The band gaps in the following table were computed in CP2K 2026.2 with PBE, for 7 crystals of space group P2_1/c that contain sulfur. The mean atomic mass in the table is not a result of the calculations. It follows directly from the formula.

| crystal | band gap (eV) | mean atomic mass (u) |
|---|---|---|
| TaRuS4 | 0.00 | 68.4 |
| HfSnS4 | 0.20 | 70.9 |
| ZrS2 | 0.69 | 51.8 |
| WS3 | 0.82 | 70.0 |
| SrLiSbS3 | 1.60 | 52.1 |
| SnPS3 | 1.68 | 49.2 |
| K3GaS3 | 2.61 | 40.5 |

The band gap ranges from 0.00 eV for TaRuS4 to 2.61 eV for K3GaS3. Looking down the columns, the crystals with the higher mean atomic mass usually have the smaller band gap. Compare HfSnS4 and TaRuS4: the mean atomic mass is higher for HfSnS4 (70.9 u, against 68.4 u), but the band gap is larger (0.20 eV, against 0.00 eV).